Crystals of two elements: extinction coefficient at 193 nm and density

Here we collect calculated values of the extinction coefficient at 193 nm and density for 13 crystals of two elements. Every value comes from LDA calculations run in GPAW 26.7.0.

```
crystal,structure,extinction coefficient at 193 nm,density (g/cm³)
TaAg,CsCl type,2.291,14.293
Ta2Cu3,P4/nmm,2.212,13.539
TaP,I4_1md,2.593,11.585
HgSe,P6_3/mmc,1.665,8.643
HgTe,P6_3/mmc,1.659,8.453
HgS,P6_3/mmc,1.776,8.069
MoSe2,P6_3/mmc,2.132,7.266
SnTe,rock salt,2.002,6.813
RuSi2,P4/mmm,2.876,6.226
Y2Se3,P-3m1,2.266,5.526
FeSi2,P4/mmm,2.745,5.163
SiSe2,CdI2 type,2.772,5.012
BeO,P4_2/mnm,0.000,2.949
```

The highest extinction coefficient at 193 nm in the table belongs to RuSi2, at 2.876, and the lowest to BeO, at 0.000. Knowing the extinction coefficient at 193 nm of a crystal here tells us little about its density.

Consider HgS 1.776, HgSe 1.665, HgTe 1.659. Here a single element moves down its group, and with each step the extinction coefficient at 193 nm becomes smaller. Of the crystals in the table, 3 contain silicon. Their extinction coefficient at 193 nm averages 2.798, against 1.860 for the others. The crystals TaAg and Y2Se3 have nearly the same extinction coefficient at 193 nm (2.291 and 2.266) but clearly different densities (14.293 g/cm³ and 5.526 g/cm³).